**Calculated band gaps of crystals that contain sulfur**

For 7 crystals that contain sulfur I computed band gaps at the PBE level in CP2K 2026.2. The table gives the values. For the structures, I used those obtained earlier by relaxation with LDA. The mean atomic mass is given by the formula and was not part of the calculations.

| crystal | structure | mean atomic mass (u) | band gap (eV) |
|---|---|---|---|
| ZrSnPb2S2O4 | I4/m | 75.2 | 0.98 |
| FeS2 | Pa-3 | 40.0 | 0.23 |
| K2PtS2 | Immm | 67.5 | 1.21 |
| BaSnS2 | P2_1/c | 80.0 | 1.71 |
| MgZn2S3 | Cc | 41.9 | 2.64 |
| ZrHf3Te2S2O4 | P1 | 84.2 | 1.74 |
| HfPbS3 | Pnma | 96.4 | 1.05 |

The largest value of band gap in this set, 2.64 eV, is that of MgZn2S3. The smallest, 0.23 eV, is that of FeS2. Comparing the band gap with the mean atomic mass, I find no consistent pattern.